## Calculated volume per atom, minimum direct gap and formation energy of crystals with the rock-salt structure

We used GPAW with PBE to calculate the volume per atom, minimum direct gap and formation energy of 14 crystals with the rock-salt structure. The table shows the values. The mean atomic mass follows directly from the formula and was not calculated.

| crystal | mean atomic mass (u) | volume per atom (Å³) | minimum direct gap (eV) | formation energy (eV/atom) |
|---|---|---|---|---|
| NaF | 21.0 | 12.937 | 6.12 | -2.706 |
| KF | 29.0 | 19.829 | 5.98 | -2.708 |
| AgCl | 71.7 | 22.011 | 2.90 | -0.448 |
| RbF | 52.2 | 23.663 | 5.55 | -2.647 |
| CaSe | 59.5 | 26.506 | 3.02 | -2.023 |
| LiI | 66.9 | 27.274 | 4.26 | -1.310 |
| AgI | 117.4 | 29.297 | 2.28 | -0.278 |
| SrSe | 83.3 | 31.262 | 2.83 | -2.065 |
| KCl | 37.3 | 32.041 | 5.10 | -2.004 |
| BaS | 84.7 | 33.439 | 2.32 | -2.111 |
| NaI | 74.9 | 34.822 | 3.59 | -1.389 |
| RbCl | 60.5 | 37.231 | 4.86 | -1.994 |
| SrTe | 107.6 | 37.944 | 2.55 | -1.741 |
| InI | 120.9 | 43.254 | 1.31 | -0.578 |

The volume per atom tends to be larger in crystals whose mean atomic mass is higher. AgCl and KCl go against this tendency. The mean atomic mass of AgCl is higher (71.7 u against 37.3 u), yet its volume per atom is smaller (22.011 Å³ against 32.041 Å³).